Calculated minimum direct gap and electron affinity of films with (001) faces

The table below lists the minimum direct gap and electron affinity of 13 films with (001) faces, all of which were calculated with PBE in SIESTA 5.4.2.

```
crystal       crystal structure              film  minimum direct gap (eV)  electron affinity (eV)
Al2O3(001)                 C2/m            11.0 Å                    2.708                   3.910
YTaO4(001)               P2_1/c             7.5 Å                    4.136                   1.993
BaWO4(001)               I4_1/a             6.5 Å                    4.549                   1.911
TiO2(001)              P4_2/mnm             7.4 Å                    1.541                   3.894
LaInO3(001)                Pnma            11.5 Å                    2.044                   3.248
BaI2(001)                  Pnma            10.8 Å                    4.466                   2.155
CsCl(001)             rock salt            14.2 Å                    4.891                   0.671
Na4SnS4(001)            P-42_1c             3.5 Å                    2.201                   3.251
SiO2(001)              P4_12_12             5.3 Å                    3.430                   4.579
MgZn2O3(001)               Immm            13.5 Å                    0.783                   4.591
MgO(001)              rock salt             8.5 Å                    3.717                   1.362
LaNbO4(001)              I4_1/a             5.9 Å                    4.157                   2.527
Si2Ge(001)                 C2/c  16.2 Å, H-capped                    0.700                   3.702
```

The electron affinity ranges from 0.671 eV for CsCl(001) up to 4.591 eV for MgZn2O3(001). There is a general tendency for the electron affinity to be smaller where the minimum direct gap is larger, even if not every crystal follows it. Against this trend, BaI2(001) combines a larger minimum direct gap than MgO(001) (4.466 eV versus 3.717 eV) with an electron affinity that is larger (2.155 eV versus 1.362 eV).